# Calculated volume per atom, formation energy and maximum zone-centre phonon frequency without LO shift for crystals of space group R32

The following table covers 13 crystals of space group R32 and gives their volume per atom, formation energy and maximum zone-centre phonon frequency without LO shift as calculated with MACE-MPA-0 in MACE.

```
crystal    volume per atom (Å³)  formation energy (eV/atom)  max. phonon at Γ, no LO shift (cm⁻¹)
SrSc2B2O7                16.986                     -3.1365                                1180.4
LuAl2BO6                  9.508                     -2.8082                                 886.8
Ta2CuAgO6                11.915                     -2.1289                                 850.3
Sc5BN6                   12.633                     -1.5211                                 736.4
CaSc2ZrO6                12.556                     -3.3676                                 690.4
SrSc2PbO6                13.633                     -2.6727                                 683.2
ZrPbBi2O6                16.749                     -1.6957                                 634.3
SrLa2SnO6                18.405                     -2.7115                                 602.7
SrSnBi2O6                17.507                     -1.6471                                 561.8
YTlO3                    15.021                     -2.2097                                 524.9
SrGeSe3                  28.313                     -0.6790                                 200.3
Ag5Sn                    18.959                     -0.0133                                 133.2
Au5Sn                    19.008                     -0.0318                                 120.2
```

Crystals with a larger volume per atom mostly have a lower maximum zone-centre phonon frequency without LO shift. Compare SrSc2B2O7 and CaSc2ZrO6. The volume per atom of SrSc2B2O7 is larger, 16.986 Å³ against 12.556 Å³, yet its maximum zone-centre phonon frequency without LO shift of 1180.4 cm⁻¹ is higher than the 690.4 cm⁻¹ of CaSc2ZrO6.